**Calculated Young's modulus and longitudinal speed of sound, crystals that contain sulfur**

Runs in VASP 6.6.1 with PBE gave the Young's modulus and longitudinal speed of sound of the 14 crystals that contain sulfur listed in the table.

| crystal | structure | Young's modulus (GPa) | longitudinal speed of sound (km/s) |
|---|---|---|---|
| ZnHg2Te2S | P3m1 | 21 | 2.7 |
| Cs2Na2TeS | P2_1/m | 21 | 2.7 |
| K8Se3S | Pm-3m | 22 | 3.6 |
| MgCdHg2Te3S | Pm | 35 | 3.0 |
| ZnCdHg2S4 | P-42m | 52 | 3.7 |
| ZnCdHgS3 | P3m1 | 53 | 3.9 |
| MgZn2Cd2S5 | R3m | 58 | 4.7 |
| Zn3CdSe2S2 | P3m1 | 64 | 4.4 |
| Pb4TeSeS2 | P2/m | 68 | 3.3 |
| Pb3SeS2 | I4/mmm | 72 | 3.4 |
| BaTiSO2 | Pm | 73 | 4.6 |
| CaS | rock salt | 97 | 6.6 |
| CaTiSO2 | P4/mmm | 180 | 8.0 |
| BaSnSO6 | F-43m | 208 | 6.5 |

Similar longitudinal speed of sound did not mean similar Young's modulus here. For CaS and BaSnSO6 the longitudinal speed of sound was 6.6 km/s and 6.5 km/s, while the Young's modulus was 97 GPa and 208 GPa. A higher longitudinal speed of sound tended to go with a higher Young's modulus in this table. ZnCdHg2S4 and Pb4TeSeS2 were one exception. Although ZnCdHg2S4 had the higher longitudinal speed of sound (3.7 km/s, against 3.3 km/s for Pb4TeSeS2), its Young's modulus of 52 GPa was lower than the 68 GPa of Pb4TeSeS2. The comparison of ZnCdHgS3 with Pb3SeS2 likewise gave an exception. With 3.9 km/s, ZnCdHgS3 had the higher longitudinal speed of sound (3.4 km/s for Pb3SeS2), but its Young's modulus (53 GPa) was lower than that of Pb3SeS2 (72 GPa). The mean Young's modulus was 154 GPa among the 3 crystals that contain oxygen and 51 GPa among the rest.